## Ionisation energy and band gap of sheets that contain bismuth

To get a feel for how such data can be read, we start from a table of 10 sheets that contain bismuth. Their ionisation energy and band gap were calculated with HSEsol in VASP. The structures used here were not relaxed with the same method but had been relaxed beforehand with PBE+D3(BJ).

```
crystal            form  ionisation energy (eV)  band gap (eV)
NaBiCl4        2 layers                   8.303          3.637
ScBiS3     single layer                   7.000          2.779
BiSbSe2I2      2 layers                   6.316          2.002
BiSbS3         2 layers                   6.234          1.337
Bi3SbTe6   single layer                   5.665          1.287
Bi2S2O         2 layers                   5.395          0.878
BiSbTeSe2      2 layers                   5.657          0.833
Bi2Te3         2 layers                   5.334          0.814
BiSbTe3        2 layers                   5.090          0.698
BiSb3Te6       2 layers                   5.012          0.625
```

There is a clear trend between the band gap and the ionisation energy. On the whole, the crystals with a larger band gap also show a higher ionisation energy. An exception can be found in Bi2S2O and BiSbTeSe2. With 0.878 eV, Bi2S2O has a larger band gap than BiSbTeSe2 with 0.833 eV, yet its ionisation energy (5.395 eV) is lower than the ionisation energy of BiSbTeSe2 (5.657 eV). If we sort the table by ionisation energy, NaBiCl4 comes out on top with 8.303 eV, and BiSb3Te6 sits at the bottom with 5.012 eV.